## Calculated maximum gap near the Fermi level and maximum atomic spin moment of point defects in crystals that contain oxygen

Using VASP, the maximum gap near the Fermi level and maximum atomic spin moment of 8 point defects in crystals that contain oxygen were calculated with r2SCAN+rVV10. The results are set out in the table below. All structures had first been relaxed with r2SCAN, and the calculations were then done on them.

```
crystal    crystal structure                                      defect  max. gap near the Fermi level (eV)  max. spin moment of an atom (μB)
Al2O3                    R3m                  Zn-doped, cell of 35 atoms                               4.731                              0.11
Ga2CdO4               spinel         Cd-on-Ga antisite, cell of 28 atoms                               1.554                              0.12
Zn2SiO4                I-42d                  In-doped, cell of 28 atoms                               2.620                              0.13
CaCO3                   R-3c                Ca vacancy, cell of 39 atoms                               5.609                              0.15
SiGeN2O                   Cm                  Sb-doped, cell of 35 atoms                               1.548                              0.23
Nb4Ag2O11                R3c                  Cl-doped, cell of 34 atoms                               2.298                              0.24
Li3TaO4                I-43m                  Zn-doped, cell of 32 atoms                               3.302                              0.41
Si3SnO8                   C2  Si vacancy (site 1 of 2), cell of 23 atoms                               1.999                              0.81
```

No crystal in the table exceeds the Si vacancy in Si3SnO8 in maximum atomic spin moment, which reaches 0.81 μB there, and none falls below Zn-doped Al2O3, at 0.11 μB. There is no obvious connection here between maximum atomic spin moment and maximum gap near the Fermi level.